**Calculated band gap and maximum atomic spin moment of crystals that contain oxygen**

This table gives calculated values of band gap and maximum atomic spin moment for 13 crystals that contain oxygen. The calculations were done with PBEsol+U in SIESTA. These calculations start from crystal structures that had been relaxed with another method, namely PBE. The mean atomic mass in the table is not a result of the calculations. It follows directly from the chemical formula.

```
crystal    structure  band gap (eV)  mean atomic mass (u)  max. spin moment of an atom (μB)
HfVO4          P-4m2          0.000                 48.90                              1.11
ZrHf2MoO8       Amm2          0.565                 56.01                              1.63
CoO            I-4m2          0.520                 37.47                              2.55
TiCoO3           R-3          1.529                 30.96                              2.63
Co2WMoO8          P2          0.000                 43.80                              2.70
NaFeAsO4        Pnma          1.147                 31.11                              3.71
ZnFeC2O6         R-3          0.000                 24.12                              3.73
MgFeS2O8        Amm2          2.827                 22.69                              3.73
MgFeS2O8        C2/m          3.029                 22.69                              3.74
BiFeO3           R3c          2.135                 62.56                              4.05
HfMnO3           R3c          3.467                 56.29                              4.57
Mg4MnO5         R-3m          2.503                 23.22                              4.64
Ta2Mn2O7       Fd-3m          1.885                 53.07                              4.78
```

Broadly speaking, where the maximum atomic spin moment is larger, the band gap is larger as well. Not every pair follows this. The band gap of Ta2Mn2O7 (1.885 eV) is smaller than that of MgFeS2O8 (C2/m) (3.029 eV), even though Ta2Mn2O7 has a larger maximum atomic spin moment, 4.78 μB against 3.74 μB. ZnFeC2O6 and TiCoO3 form another exception: ZnFeC2O6 has the larger maximum atomic spin moment (3.73 μB against 2.63 μB), yet its band gap of 0.000 eV is smaller than that of TiCoO3, which is 1.529 eV. Averaged over the 3 crystals that contain manganese, the maximum atomic spin moment is 4.66 μB, compared with 2.96 μB for the remaining crystals. It is worth remembering that not all of these crystals need to be makeable, and calculations of this kind cannot tell us which are. Some exist only on paper.